Listed here are 18 crystals of three elements with their density and mean nearest-neighbour distance, calculated with PET-MAD-S 1.6 in UPET.

| crystal | density (g/cm³) | mean nearest-neighbour distance (Å) |
|---|---|---|
| Ga3Ir4Si (Im-3m) | 15.313 | 2.6069 |
| Ta5MoN6 (P-6m2) | 14.106 | 2.2079 |
| HfTa3O8 (Pmmm) | 9.917 | 2.0221 |
| SrAu2Ge2 (I4/mmm) | 9.719 | 2.7465 |
| In3NiAg (P3m1) | 8.562 | 2.7123 |
| Ta3V7Si6 (P-62m) | 8.040 | 2.4871 |
| SrPd2P2 (I4/mmm) | 6.830 | 2.5278 |
| Tl2BrF (P4/mmm) | 6.771 | 3.1443 |
| AlIn5N6 (P31m) | 6.513 | 2.0430 |
| Zr2AlN (P6_3/mmc) | 5.647 | 2.4459 |
| Cd2TeSe (Pmn2_1) | 5.608 | 2.7048 |
| CaWSe4 (I4_1/a) | 5.439 | 2.4484 |
| MgZn2Te3 (Cm) | 4.932 | 2.6695 |
| MgTi11Si8 (P4/m) | 4.189 | 2.5007 |
| LiPSe2 (Cc) | 3.711 | 2.3743 |
| Rb3NaH4 (C2) | 2.524 | 2.7187 |
| Rb5PBr2 (P4/mmm) | 2.151 | 3.3729 |
| Ti3GeO8 (P3m1) | 2.045 | 1.7716 |

At 15.313 g/cm³, the density of Ga3Ir4Si is the highest in the set. The density of Ti3GeO8 is the lowest, at 2.045 g/cm³. The density and the mean nearest-neighbour distance show no clear relation in this table. The mean density is 10.688 g/cm³ over the 3 crystals that contain tantalum and 5.997 g/cm³ over the remaining ones.